## Films that contain tin, calculated electron affinity, ionisation energy and band gap

The table lists electron affinity, ionisation energy and band gap for 9 films that contain tin, calculated with r2SCAN+D3(BJ) in VASP. The crystal structures were relaxed beforehand with PBEsol.

| crystal | crystal structure | film | electron affinity (eV) | ionisation energy (eV) | band gap (eV) |
|---|---|---|---|---|---|
| SiGeSn(001) | C2/m | 16.0 Å, H-capped | 3.90 | 4.70 | 0.803 |
| SnS2(110) | I-42d | 12.2 Å | 4.86 | 6.76 | 1.895 |
| SiGeSn2(11-20) | R3m | 8.6 Å, H-capped | 3.44 | 4.66 | 1.219 |
| Ba2SnO4(001) | I4/mmm | 19.9 Å | 0.83 | 3.91 | 3.082 |
| MgSnN2(11-20) | R3m | 6.8 Å | 4.63 | 5.27 | 0.638 |
| SnSiO4(010) | Cmmm | 12.9 Å | 5.56 | 7.59 | 2.034 |
| NaSnN(11-20) | P6_3mc | 10.0 Å | 2.71 | 3.58 | 0.871 |
| Sn3PbO8(010) | Cmmm | 10.3 Å | 6.99 | 7.49 | 0.503 |
| Ag3SnP7(010) | P2_1/m | 16.5 Å | 4.92 | 5.27 | 0.342 |

Where the electron affinity is larger, the ionisation energy is mostly higher as well. Against this tendency, NaSnN(11-20) has a larger electron affinity than Ba2SnO4(001) (2.71 eV against 0.83 eV) and still a lower ionisation energy (3.58 eV against 3.91 eV).

Of the crystals listed, SnSiO4(010) has the highest ionisation energy (7.59 eV) and NaSnN(11-20) the lowest ionisation energy (3.58 eV). Separating the 3 crystals that contain oxygen gives a mean ionisation energy of 6.33 eV for them and 5.04 eV for the rest.